Crystals that contain selenium: minimum direct gaps

The table gives minimum direct gaps for 10 crystals that contain selenium, calculated with DD-r2SCANH in VASP. Structures come from an earlier relaxation with HSE06. Unlike the other columns, mean atomic mass is taken from the formula, not calculated.

| crystal | structure | mean atomic mass (u) | minimum direct gap (eV) |
|---|---|---|---|
| Mg2SeS | P-4m2 | 39.91 | 4.7 |
| GaBiSeO6 | P312 | 50.41 | 3.7 |
| GeSe2 | I-42d | 76.86 | 3.1 |
| AlAgSe2 | R-3m | 73.20 | 2.5 |
| Al2GeSe | I-42d | 51.39 | 2.1 |
| Al2CuAsSe2 | I-4m2 | 58.40 | 2.0 |
| CdSe | wurtzite | 95.69 | 1.9 |
| MgCd2HgSe4 | I-42m | 95.70 | 1.9 |
| Mg3Hg2Se5 | I-4m2 | 86.90 | 1.6 |
| AlAuSe2 | I-42d | 95.47 | 1.3 |

Of all entries, Mg2SeS has the largest minimum direct gap (4.7 eV) and AlAuSe2 the smallest (1.3 eV). A larger minimum direct gap tends to go with a lower mean atomic mass, with some exceptions. The tendency fails for GeSe2 and Al2GeSe: minimum direct gap 3.1 eV against 2.1 eV, mean atomic mass 76.86 u against 51.39 u. The crystal with the larger minimum direct gap, GeSe2, has the higher mean atomic mass.